**Crystals that contain manganese: net spin moments per atom**

Below are 8 crystals that contain manganese. The net spin moments per atom shown for them are r2SCAN results from VASP. One point on the geometry. The structures come from an earlier relaxation with PBE+U. Keep in mind that the mean atomic mass is not computed. It is fixed by the formula.

```
crystal             mean atomic mass (u)  net moment per atom (μB)
MnNiP2O8 (P2_1/m)                   25.3                     0.417
RbMnBe3F9 (P-6c2)                   24.2                     0.357
Mn2Fe2O7 (Fdd2)                     30.3                     0.000
Cs6MnGe2O8 (P-1)                    66.2                     0.294
VMn5Co2O12 (C2/m)                   31.8                     1.300
Mn7ZnO12 (R-3)                      32.1                     1.350
Na3Mn2BiO6 (Fddd)                   40.3                     0.000
Ta2MnO6 (P4_2/mnm)                  57.0                     0.556
```

The net spin moment per atom and the mean atomic mass do not track each other here. Knowing one tells you little about the other.